Below are 7 films with (001) faces. Their electron affinity, minimum direct gap and ionisation energy were computed at the HSE06@PBE level with GPAW. All crystal structures had been optimized with PBE before the calculations.

```
crystal	crystal structure	film	electron affinity (eV)	minimum direct gap (eV)	ionisation energy (eV)
PbTe(001)	rock salt	13.1 Å	3.4	1.5	4.9
SrTe2(001)	Pa-3	11.9 Å	3.2	2.3	5.4
KSbS2(001)	C2/c	8.9 Å	3.0	2.2	5.1
LuTaO4(001)	P2/c	10.5 Å	2.5	5.4	7.8
CsAgCl2(001)	Cmcm	11.6 Å	2.5	4.2	6.7
MgO(001)	rock salt	12.8 Å	1.4	5.1	6.5
SrO(001)	rock salt	15.6 Å	1.0	3.8	4.9
```

For LuTaO4(001) the minimum direct gap is 5.4 eV, the largest value in the table. For PbTe(001) it is 1.5 eV, the smallest value. The ionisation energy and the minimum direct gap go roughly hand in hand here. A higher ionisation energy generally comes with a larger minimum direct gap. An exception to the trend: KSbS2(001) has a higher ionisation energy than SrO(001) (5.1 eV against 4.9 eV), but a smaller minimum direct gap (2.2 eV against 3.8 eV). Split the table into two groups. The 3 crystals that contain oxygen have a mean minimum direct gap of 4.8 eV. The others have a mean of 2.5 eV.